The table below lists the calculated work function and density of states near the Fermi level of 8 films with (110) faces that contain vanadium, obtained with PBE in VASP. These values were computed on structures relaxed beforehand with PBEsol.

| crystal | crystal structure | film | work function (eV) | DOS within 0.2 eV of the Fermi level (states/eV per atom) |
|---|---|---|---|---|
| ZrVC2(110) | P4/mmm | 8.9 Å | 3.539 | 0.36 |
| TaVRu2(110) | P4/mmm | 6.2 Å | 4.661 | 1.04 |
| TiVSi4(110) | F222 | 4.0 Å | 3.955 | 0.68 |
| NbVO4(110) | I4_1md | 9.4 Å | 5.313 | 0.40 |
| ScVSi4(110) | – | 8 Å, Sc at the surface | 3.841 | 0.66 |
| V(110) | bcc | 6.3 Å | 4.828 | 1.57 |
| V2N(110) | I4_1/amd | 7.0 Å | 3.546 | 0.94 |
| VNi2(110) | Immm | 10.2 Å | 4.860 | 0.92 |

Of all entries, V(110) shows the highest density of states near the Fermi level (1.57 states/eV per atom), while ZrVC2(110) shows the lowest (0.36 states/eV per atom). For this set, knowing work function tells us little about density of states near the Fermi level. Both V(110) and VNi2(110) have close values of work function (4.828 eV and 4.860 eV), yet V(110) has a density of states near the Fermi level of 1.57 states/eV per atom and VNi2(110) one of 0.92 states/eV per atom.